## Results for crystals of space group C2: band gap, density, reflectance at 589 nm and volume per atom

The table below gives the band gap, density, reflectance at 589 nm and volume per atom of 10 crystals of space group C2, as calculated with PBEsol in VASP.

| crystal | band gap (eV) | density (g/cm³) | reflectance at 589 nm (%) | volume per atom (Å³) |
|---|---|---|---|---|
| W2Mo4Si3 | 0.0 | 8.9 | 55.80 | 17.4 |
| Ag2HgSnSe2S2 | 0.0 | 6.1 | 27.59 | 25.6 |
| CuAsN2 | 0.0 | 6.0 | 29.54 | 11.5 |
| Sc2In2As3F3 | 0.2 | 4.6 | 41.44 | 21.5 |
| Mg2Ag4GeSnSe8 | 0.3 | 5.2 | 23.22 | 26.0 |
| Sc2In2P3F3 | 0.4 | 3.9 | 36.36 | 20.0 |
| Sc2In2N3F3 | 1.7 | 5.2 | 22.91 | 13.5 |
| NaAl2Ag3B2S8 | 2.1 | 3.8 | 23.16 | 18.5 |
| Na3Al2AgB2S8 | 2.5 | 2.8 | 19.43 | 18.8 |
| Lu2NbVO8 | 2.6 | 7.5 | 19.78 | 11.5 |

- Of all crystals listed, W2Mo4Si3 has the highest reflectance at 589 nm, at 55.80 %, and Na3Al2AgB2S8 the lowest, at 19.43 %.
- The band gap and the reflectance at 589 nm broadly run in opposite directions: the crystals with a larger band gap mostly have a lower reflectance at 589 nm.
- Against this tendency, Sc2In2As3F3 has a larger band gap than Ag2HgSnSe2S2 (0.2 eV against 0.0 eV) and still a higher reflectance at 589 nm (41.44 % against 27.59 %).
- The mean reflectance at 589 nm is 23.35 % among the 4 crystals that contain silver and 34.30 % among the others.
- When one element is exchanged for heavier members of the same group, as in Sc2In2N3F3 22.91 %, Sc2In2P3F3 36.36 %, Sc2In2As3F3 41.44 %, the reflectance at 589 nm rises at each step.

As is usual for PBEsol, the calculated band gaps are expected to be smaller than measured ones.